Calculated surface energy and minimum direct gap of films that contain gallium

The following table gives calculated values for the surface energy and minimum direct gap of 9 films that contain gallium. All values come from PBE calculations performed in GPAW.

| crystal | crystal structure | film | surface energy (J/m²) | minimum direct gap (eV) |
|---|---|---|---|---|
| ScGaO3(001) | C2/m | 11.7 Å | 1.51 | 2.47 |
| GaP(11-20) | wurtzite | 7.8 Å | 0.68 | 2.04 |
| GaAs(10-10) | wurtzite | 3.5 Å | 0.40 | 1.80 |
| Ga3AlAs4(11-20) | P3m1 | 10.1 Å | 0.52 | 1.26 |
| AlGaSbAs(11-20) | R3m | 8.4 Å | 0.51 | 1.10 |
| GaInAs2(11-20) | P3m1 | 10.5 Å | 0.39 | 0.83 |
| BaGa2As2(010) | P2_1/c | 10.1 Å | 0.74 | 0.81 |
| Al2Ga3As5(11-20) | R3m | 6.1 Å | 0.66 | 0.56 |
| VGaC2(10-10) | P6_3mc | 14.3 Å | 1.62 | 0.25 |

In these data the surface energy shows no consistent dependence on the minimum direct gap. The extremes of the surface energy in this set are VGaC2(10-10), at 1.62 J/m², and GaInAs2(11-20), at 0.39 J/m², the former being the highest and the latter the lowest.